The table covers 7 crystals of three elements. Its columns give the mean nearest-neighbour distance, density of states near the Fermi level, formation energy and band gap, as calculated with r2SCAN+rVV10 in the unnamed code.

```
crystal          structure  mean nearest-neighbour distance (Å)  DOS within 0.2 eV of the Fermi level (states/eV per atom)  formation energy (eV/atom)  band gap (eV)
Nb2Cr3Mo              R-3m                                 2.62                                                      1.052                       0.154            0.0
PtMoTe4              P-6m2                                 2.72                                                      0.431                      −0.162            0.0
TaMoSe4                 Cm                                 2.55                                                      0.505                      −0.834            0.0
MgSc2N            P6_3/mmc                                 2.47                                                      0.927                      −1.110            0.0
Hf3VN4                Pmmm                                 2.22                                                      0.235                      −1.828            0.0
Hf3TiN4               Pmmm                                 2.21                                                      0.339                      −1.970            0.0
SrTaO3    cubic perovskite                                 2.18                                                      0.226                      −3.179            0.0
```

Crystals with a higher formation energy mostly have a larger mean nearest-neighbour distance as well. The tendency does not hold for Nb2Cr3Mo and PtMoTe4. The formation energy of Nb2Cr3Mo is higher: 0.154 eV/atom against −0.162 eV/atom. But its mean nearest-neighbour distance is smaller: 2.62 Å against 2.72 Å.